# Crystals that contain tantalum: densities of states near the Fermi level

The table gives calculated densities of states near the Fermi level for 10 crystals that contain tantalum. The calculations were done in SIESTA 5.4.2 at the PW91 level. The structures we used were relaxed beforehand with a different method, PBEsol. The mean atomic mass column is simply worked out from each formula.

| crystal | structure | mean atomic mass (u) | DOS within 0.2 eV of the Fermi level (states/eV per atom) |
|---|---|---|---|
| TaSi4C5 | R3m | 35.3 | 0.24 |
| TaVS5 | Pm | 56.0 | 0.49 |
| Ba2TaSbO6 | P4/mmm | 67.3 | 0.11 |
| Ta2NbC3 | I4/mmm | 81.8 | 0.28 |
| HfTaN2 | P4/mmm | 96.9 | 0.38 |
| Ta2CN | Imm2 | 97.0 | 0.51 |
| TaN | P-62m | 97.5 | 0.09 |
| TaGa3 | I4/mmm | 97.5 | 0.19 |
| Hf2TaNbGe4 | Pmmm | 115.2 | 0.46 |
| Ta3Cu | Cu3Au type | 151.6 | 1.16 |

Comparing the mean atomic mass with the density of states near the Fermi level does not show a clear pattern for these crystals. Looking at the density of states near the Fermi level, the two ends are Ta3Cu (1.16 states/eV per atom) and TaN (0.09 states/eV per atom).